Calculated band gap and density of crystals with the rutile structure

For 9 crystals with the rutile structure, the band gap and density were calculated with LDA, using the unnamed plane-wave code. The results are gathered in the table below. The mean atomic mass in the table is not a result of the calculations. It follows directly from the formula.

```json
[
  {"crystal": "IrO2", "mean atomic mass (u)": 74.7, "band gap (eV)": 0.00, "density (g/cm³)": 12.1},
  {"crystal": "PbO2", "mean atomic mass (u)": 79.7, "band gap (eV)": 0.00, "density (g/cm³)": 9.6},
  {"crystal": "Zr2N", "mean atomic mass (u)": 65.5, "band gap (eV)": 0.00, "density (g/cm³)": 7.1},
  {"crystal": "SnO2", "mean atomic mass (u)": 50.2, "band gap (eV)": 1.16, "density (g/cm³)": 7.0},
  {"crystal": "CrO2", "mean atomic mass (u)": 28.0, "band gap (eV)": 0.00, "density (g/cm³)": 5.2},
  {"crystal": "TiO2", "mean atomic mass (u)": 26.6, "band gap (eV)": 1.86, "density (g/cm³)": 4.4},
  {"crystal": "SiO2", "mean atomic mass (u)": 20.0, "band gap (eV)": 5.81, "density (g/cm³)": 4.3},
  {"crystal": "MgF2", "mean atomic mass (u)": 20.8, "band gap (eV)": 7.09, "density (g/cm³)": 3.3},
  {"crystal": "MgH2", "mean atomic mass (u)": 8.8, "band gap (eV)": 3.45, "density (g/cm³)": 1.5}
]
```

Among the crystals in the table, IrO2 has the highest density (12.1 g/cm³), and MgH2 has the lowest density (1.5 g/cm³). Crystals with a higher mean atomic mass tend to have a higher density as well. We should not read too much into this tendency. For PbO2 the mean atomic mass is 79.7 u and for IrO2 it is 74.7 u, so PbO2 has the higher mean atomic mass. Its density, however, is lower, at 9.6 g/cm³ against 12.1 g/cm³. Density is the mean atomic mass divided by the volume per atom. The atoms of PbO2 are heavier than those of IrO2, but they also take up more room, 13.8 Å³ against 10.3 Å³, and this is why PbO2 ends up less dense.